## Table of density and volume per atom for crystals that contain carbon

PET-OMat-S calculations in UPET supplied the density and volume per atom of the 15 crystals that contain carbon in the following table. Mean atomic masses were obtained from the formulae rather than computed.

```
crystal     structure  density (g/cm³)  volume per atom (Å³)  mean atomic mass (u)
Si7GeC8          P3m1             3.54                10.695                  22.8
Si4C              R3m             2.57                16.059                  24.9
HfSi7C8          P3m1             4.38                11.168                  29.4
ZrTi2CrC4        C2/m             5.66                10.521                  35.9
Si6GeSn2C3         P1             4.02                17.733                  42.9
Pd2BC2         I4/mmm             7.27                11.322                  49.5
Mn6SiSnC2      P4/mmm             7.47                11.132                  50.0
Si3Ge6C            Cm             4.41                20.012                  53.2
Hf2Ti2NbC5       Imm2             8.82                11.398                  60.6
GeSnC            P3m1             5.89                19.117                  67.8
Cs4CuRhC4       P-3m1             4.23                29.286                  74.6
ZrHf2CN2         C2/m            11.13                12.137                  81.4
Hf2TaW2C5        C2/m            14.06                11.404                  96.6
GePb3C2        C222_1             8.50                23.386                 119.7
SnPb3C2        C222_1             8.37                25.278                 127.4
```

The density and the mean atomic mass broadly go together: crystals whose density is higher mostly have a higher mean atomic mass. Pd2BC2 and Cs4CuRhC4 do not fit the pattern. With 7.27 g/cm³, Pd2BC2 has a higher density than Cs4CuRhC4 with 4.23 g/cm³, yet the mean atomic mass of Pd2BC2 (49.5 u) is lower than that of Cs4CuRhC4 (74.6 u). The volume per atom of Cs4CuRhC4 is 29.286 Å³, while that of Pd2BC2 is 11.322 Å³. This difference outweighs the heavier atoms of Cs4CuRhC4 and makes it the less dense crystal. ZrHf2CN2 and SnPb3C2 likewise depart from the tendency. With 11.13 g/cm³ against 8.37 g/cm³, ZrHf2CN2 has the higher density, but its mean atomic mass (81.4 u) is lower than that of SnPb3C2 (127.4 u). Because the atoms of SnPb3C2 take up more room than those of ZrHf2CN2, at 25.278 Å³ compared with 12.137 Å³, SnPb3C2 is the less dense of the two in spite of its heavier atoms. Dividing the table by whether the crystals contain hafnium gives a mean density of 9.60 g/cm³ for the 4 that do and 5.63 g/cm³ for those that do not. The density ranges from 2.57 g/cm³ for Si4C to 14.06 g/cm³ for Hf2TaW2C5.